Computed maximum zone-centre phonon frequency without LO shift, minimum optical phonon frequency, density of states near the Fermi level and formation energy of selected crystals of space group Cmcm

The table below gives the maximum zone-centre phonon frequency without LO shift, minimum optical phonon frequency, density of states near the Fermi level and formation energy of 12 crystals of space group Cmcm, which I calculated with r2SCAN in the unnamed code.

| crystal | max. phonon at Γ, no LO shift (cm⁻¹) | min. optical phonon at Γ (cm⁻¹) | DOS within 0.2 eV of the Fermi level (states/eV per atom) | formation energy (eV/atom) |
|---|---|---|---|---|
| NbB | 604 | 222.0 | 0.23 | -0.853 |
| LaSi | 305 | 108.7 | 0.82 | -0.796 |
| ZrGe2 | 250 | 98.8 | 0.27 | -0.630 |
| CaSi | 380 | 150.3 | 0.37 | -0.609 |
| TiSi2 | 475 | 199.0 | 0.25 | -0.553 |
| ZrGa2 | 251 | 71.8 | 0.54 | -0.491 |
| ZrSn2 | 195 | 70.1 | 0.31 | -0.422 |
| NbSi2 | 449 | 113.7 | 0.38 | -0.401 |
| ThAl | 344 | 83.6 | 0.94 | -0.368 |
| NiB | 796 | 204.4 | 0.27 | -0.245 |
| ZrPb2 | 154 | 43.6 | 0.36 | -0.157 |
| ZrCu2 | 205 | 65.5 | 0.90 | -0.039 |

The minimum optical phonon frequency is highest for NbB and lowest for ZrPb2. Where the maximum zone-centre phonon frequency without LO shift is higher, the minimum optical phonon frequency tends to be higher too.

The tendency does not hold for ZrGa2 and ZrGe2. Although ZrGa2 has the higher maximum zone-centre phonon frequency without LO shift, 251 cm⁻¹ compared with 250 cm⁻¹, its minimum optical phonon frequency of 71.8 cm⁻¹ is lower than the 98.8 cm⁻¹ of ZrGe2. The series ZrGe2 98.8 cm⁻¹, ZrSn2 70.1 cm⁻¹, ZrPb2 43.6 cm⁻¹ changes only one element, down the group, and the minimum optical phonon frequency decreases each time. Among the 5 entries that contain zirconium, the minimum optical phonon frequency averages 70.0 cm⁻¹. The remaining crystals average 154.5 cm⁻¹.